Volume per atom, Young's modulus and elastic constant C44 in a set of crystals that contain tungsten

Using PET-OMat-S in UPET, the volume per atom, Young's modulus and elastic constant C44 were calculated for 11 crystals that contain tungsten, and these values make up the table below. Unlike the other columns, the mean atomic mass was not calculated but taken from the formula of each crystal.

| crystal | volume per atom (Å³) | mean atomic mass (u) | Young's modulus (GPa) | C44 (GPa) |
|---|---|---|---|---|
| AgPtW6 (Pm-3) | 16.2 | 176 | 142.4 | 15.3 |
| TaAlW2Mo4 (R-3m) | 16.0 | 120 | 227.4 | 75.4 |
| Hf3Al2W3C4 (P-3m1) | 13.7 | 99 | 296.2 | 141.9 |
| Al5PtW2 (P4/mmm) | 15.4 | 87 | 199.9 | 72.8 |
| ZrWSiN (R3m) | 14.5 | 79 | 52.9 | 21.6 |
| AlW4S8 (F-43m) | 18.0 | 78 | 106.4 | 45.2 |
| Ti2AlW (P4/mmm) | 16.3 | 77 | 181.0 | 79.3 |
| CrWP2 (P3m1) | 13.6 | 74 | 318.1 | 197.8 |
| CrWMo2N4 (P3m1) | 9.7 | 60 | 452.9 | 177.8 |
| ReW2O9 (P4/mmm) | 14.1 | 58 | 322.2 | 71.4 |
| W2TeO9 (P4/mmm) | 14.2 | 53 | 317.4 | 73.0 |

There is a tendency in the table for a higher Young's modulus to go together with a higher elastic constant C44, even if not every crystal fits it. An example that breaks the trend is ReW2O9, whose Young's modulus of 322.2 GPa is higher than the 181.0 GPa of Ti2AlW, but whose elastic constant C44 of 71.4 GPa is lower than the 79.3 GPa of Ti2AlW. A useful comparison is between CrWP2 and W2TeO9: their Young's modulus is very similar at 318.1 GPa and 317.4 GPa, while their elastic constant C44 is clearly different at 197.8 GPa and 73.0 GPa. The two ends of the range of elastic constant C44 are CrWP2, with the highest elastic constant C44 of 197.8 GPa, and AgPtW6, with the lowest elastic constant C44 of 15.3 GPa.